# Computed elastic constant C12, formation energy and elastic constant C13 for crystals of space group P-62m

The elastic constant C12, formation energy and elastic constant C13 of 12 crystals of space group P-62m were computed with PET-MAD-S 1.6. UPET 0.3.1 was used for all runs, and the table shows the results.

| crystal | C12 (GPa) | formation energy (eV/atom) | C13 (GPa) |
|---|---|---|---|
| Ta2WN3 | 282.35 | −1.0250 | 145.16 |
| ZrVRu | 145.04 | −0.1668 | 129.92 |
| Ta3V7C6 | 170.02 | −0.3272 | 121.62 |
| ScIrAs | 105.44 | −1.0931 | 109.34 |
| ScTa5 | 464.67 | 0.2415 | 103.20 |
| LuRuB | 184.09 | −0.5212 | 95.69 |
| YAgSi | 45.50 | −0.6503 | 59.03 |
| Ca3Ag3AsP2 | 39.67 | −0.8881 | 43.42 |
| Y3GeF5 | 55.31 | −3.3188 | 28.13 |
| Hf3P2S3 | 122.75 | −1.3187 | 20.93 |
| Y3SiF5 | 59.60 | −3.2696 | 8.49 |
| Y3CF5 | 167.58 | −3.1666 | −22.53 |

The highest formation energy belongs to ScTa5, at 0.2415 eV/atom. The lowest belongs to Y3GeF5, at −3.3188 eV/atom. The elastic constant C13 and the formation energy tend to rise together. A higher elastic constant C13 usually comes with a higher formation energy. An exception to the trend: Ta2WN3 has a higher elastic constant C13 than ScTa5 (145.16 GPa against 103.20 GPa), but a lower formation energy (−1.0250 eV/atom against 0.2415 eV/atom). Consider the series Y3CF5 −3.1666 eV/atom, Y3SiF5 −3.2696 eV/atom, Y3GeF5 −3.3188 eV/atom. One element moves down its group, and the formation energy goes down each time. The 3 crystals that contain fluorine have a mean formation energy of −3.2517 eV/atom. The others have a mean of −0.6388 eV/atom.